Here we collect 9 crystals that contain hafnium together with their density, volume per atom and formation energy. Every value was calculated with PET-MAD-S 1.6, using UPET.

```
crystal	structure	density (g/cm³)	volume per atom (Å³)	formation energy (eV/atom)
Cs2HfCl6	Fm-3m	3.8	31.788	-2.35
Zr3Hf3CN5	P2/m	10.2	12.056	-1.85
Cs2HfS3	P2_1/m	5.1	29.463	-1.70
Ba2Hf2N3Cl3	P-4m2	6.1	21.091	-1.65
ZrHfAs2P2	Pm	7.5	17.850	-0.95
HfTi3Si4	P2_1/m	5.9	15.376	-0.80
Hf2SiC	Pmmn	10.6	15.580	-0.75
HfSi4PbN8	R3m	6.9	10.516	-0.61
HfSn2Pb3S9	Cmmm	5.8	25.204	-0.58
```

As a rule of thumb, a larger volume per atom goes with a lower density in this table, with some exceptions. Hf2SiC and HfSi4PbN8 go against the tendency. Although the volume per atom of Hf2SiC is larger (15.580 Å³ versus 10.516 Å³), its density is higher than that of HfSi4PbN8 (10.6 g/cm³ versus 6.9 g/cm³). The larger volume per atom of Hf2SiC would lower its density, yet Hf2SiC is still denser than HfSi4PbN8. This follows entirely from the heavier atoms of Hf2SiC: 99.27 u on average, against 43.58 u for HfSi4PbN8. Of all the crystals in the table, Hf2SiC has the highest density, 10.6 g/cm³, and Cs2HfCl6 the lowest, 3.8 g/cm³. Whether all of these crystals can be made is not something these calculations reveal. Some exist only on paper.